Band gap and electron affinity of sheets that contain oxygen

Each row of the table is one of 6 sheets that contain oxygen, and the columns give its band gap and electron affinity. The numbers were calculated in SIESTA with vdW-DF-cx.

```
crystal          form  band gap (eV)  electron affinity (eV)
MoO3     single layer           1.46                    6.90
LaIO         2 layers           3.31                    3.23
ZrMo2O8      2 layers           3.01                    5.68
CaH2O2       4 layers           4.07                    0.75
ScHO2        2 layers           4.53                    1.15
SnO          3 layers           0.51                    3.66
```

The electron affinity and the band gap mostly move in opposite directions: a larger electron affinity usually comes with a smaller band gap. MoO3 and SnO go against this tendency. MoO3 has the larger electron affinity of the two (6.90 eV against 3.66 eV), yet its band gap (1.46 eV) is larger than that of SnO (0.51 eV). The band gap ranges from 0.51 eV for SnO to 4.53 eV for ScHO2.